Calculated minimum direct gaps for crystals that contain arsenic

We ran LDA calculations in GPAW on 9 crystals that contain arsenic, and what you see in the table are the resulting minimum direct gaps. Before these calculations, the crystal structures had already been relaxed with PBE+D3(BJ). The mean atomic mass isn't something we calculated. It follows directly from the formula.

<table>
<tr><th>crystal</th><th>mean atomic mass (u)</th><th>minimum direct gap (eV)</th></tr>
<tr><td>CuAsBr4 (C2/m)</td><td>76.3</td><td>0.2</td></tr>
<tr><td>SbAsTeSe2 (R3m)</td><td>96.4</td><td>0.3</td></tr>
<tr><td>CuAsCl4 (C2/m)</td><td>46.7</td><td>0.3</td></tr>
<tr><td>SiGe5AsP5 (Cm)</td><td>51.8</td><td>0.4</td></tr>
<tr><td>AlB3As4 (P-6m2)</td><td>44.9</td><td>0.4</td></tr>
<tr><td>TaAsBr8 (P2/m)</td><td>89.5</td><td>0.5</td></tr>
<tr><td>SrPbAsBr (Pmm2)</td><td>112.4</td><td>1.0</td></tr>
<tr><td>BiAsN2F2 (C2/c)</td><td>58.3</td><td>2.1</td></tr>
<tr><td>NbAsO4 (Pmn2_1)</td><td>38.6</td><td>2.6</td></tr>
</table>

For minimum direct gap, the two ends are NbAsO4 at 2.6 eV and CuAsBr4 at 0.2 eV. So here the mean atomic mass doesn't follow the minimum direct gap in any obvious way.